Using GPAW 26.7.0, I obtained the band gaps of 8 crystals of space group R3 at the PBE0@PBE level. These calculated values are listed in the table. The crystal structures were relaxed beforehand with LDA. Unlike the other columns, the mean atomic mass is not a result of the calculations but is fixed by the formula.

| crystal | band gap (eV) | mean atomic mass (u) |
|---|---|---|
| Cd6TeSe5 | 2.2 | 100 |
| SnPbBi2O6 | 3.8 | 84 |
| ZnCdSn2O6 | 3.8 | 51 |
| NaLiTa2O6 | 6.0 | 49 |
| NaLiTaNbO6 | 5.9 | 40 |
| Li2TaNbO6 | 6.2 | 38 |
| NaLiNb2O6 | 5.8 | 31 |
| Mg2SiGeO6 | 7.6 | 25 |

On the whole, the mean atomic mass falls as the band gap rises: where the band gap is larger, the mean atomic mass is mostly lower. The trend breaks down for NaLiTa2O6 relative to NaLiNb2O6. Its band gap is larger, at 6.0 eV against 5.8 eV, but its mean atomic mass is higher, at 49 u against 31 u.

The band gap ranges from 2.2 eV for Cd6TeSe5 to 7.6 eV for Mg2SiGeO6. Of the crystals in the table, 4 contain lithium. Their band gap averages 6.0 eV, against 4.3 eV for all others.